Volume per atom, effective electron mass and density calculated for crystals of space group Pm

The volume per atom, effective electron mass and density shown here were obtained from PBEsol calculations in VASP 6.6.1 for 7 crystals of space group Pm. The column with the mean atomic mass was added from the formulas and was not an output of the calculations.

| crystal | volume per atom (Å³) | electron mass (mₑ) | mean atomic mass (u) | density (g/cm³) |
|---|---|---|---|---|
| Cd8Se7S | 27.8 | 0.059 | 92.8 | 5.5 |
| Zn6Te3Se2S | 24.5 | 0.098 | 80.4 | 5.5 |
| Al4In2As5P | 24.1 | 0.098 | 61.9 | 4.3 |
| Pb2SeSO6 | 15.0 | 0.563 | 62.1 | 6.9 |
| MgSiGeSnN4 | 12.6 | 0.557 | 37.5 | 4.9 |
| Li4H8IBr2ClO4 | 12.5 | 0.375 | 21.1 | 2.8 |
| Si7PbC8 | 11.2 | 0.270 | 31.2 | 4.6 |

When the crystals were compared, those with a higher mean atomic mass mostly also had a higher density. An exception to this was Cd8Se7S: its mean atomic mass (92.8 u) was higher than that of Pb2SeSO6 (62.1 u), but its density (5.5 g/cm³) was lower than that of Pb2SeSO6 (6.9 g/cm³).

Even with heavier atoms, Cd8Se7S ended up less dense than Pb2SeSO6. The reason was the volume per atom, which was 27.8 Å³ for Cd8Se7S and only 15.0 Å³ for Pb2SeSO6. Splitting the table into the 3 crystals that contain selenium and the rest gave a mean density of 6.0 g/cm³ for the first group and 4.2 g/cm³ for the second. The calculations did not establish whether all of the crystals can be synthesised, and some of them are known only on paper.